## Calculated values of volume per atom and shear modulus across crystals of the Cu3Au type

The table that follows reports the volume per atom and shear modulus of 8 crystals of the Cu3Au type, each calculated with PBE in VASP.

```
crystal	volume per atom (Å³)	shear modulus (GPa)
Mn3Pt	12.077	174.05
FeIr3	14.009	160.45
NbCo3	11.954	129.88
TiNi3	11.748	93.06
GaPt3	15.306	79.65
YAl3	19.309	59.94
LaPd3	18.925	46.04
Li3Cd	18.533	10.75
```

Of all the entries, YAl3 reaches the largest volume per atom, 19.309 Å³, whereas TiNi3 shows the smallest, 11.748 Å³. As a rule, though not without exceptions, a larger volume per atom goes along with a lower shear modulus in this set. An exception is Mn3Pt: its volume per atom is larger than that of TiNi3 (12.077 Å³ against 11.748 Å³), yet its shear modulus is higher (174.05 GPa against 93.06 GPa).